This table gives calculated values of the Poisson's ratio and maximum zone-centre phonon frequency without LO shift for 10 crystals that contain tantalum. All values come from PBEsol calculations run in VASP 6.6.1.

| crystal | structure | Poisson's ratio | max. phonon at Γ, no LO shift (cm⁻¹) |
|---|---|---|---|
| NaTaO2 | P6_3/mmc | 0.220 | 659 |
| TaAs | WC type | 0.247 | 250 |
| TaNbP2 | Pc | 0.257 | 414 |
| TaCoRhRu | Pmmm | 0.280 | 232 |
| Ta2WMoN4 | Pmm2 | 0.284 | 604 |
| TaNiSi4 | R-3m | 0.303 | 415 |
| Ta2WN3 | P-6 | 0.316 | 670 |
| TaGe | rock salt | 0.324 | 244 |
| TaSbO5 | Cmcm | 0.333 | 966 |
| TaFe2W | Heusler | 0.393 | 209 |

For these crystals, knowing the maximum zone-centre phonon frequency without LO shift tells you little about the Poisson's ratio. The maximum zone-centre phonon frequency without LO shift is practically the same for NaTaO2 (659 cm⁻¹) and for Ta2WN3 (670 cm⁻¹). Even so, the Poisson's ratio of NaTaO2 is 0.220 and that of Ta2WN3 is 0.316.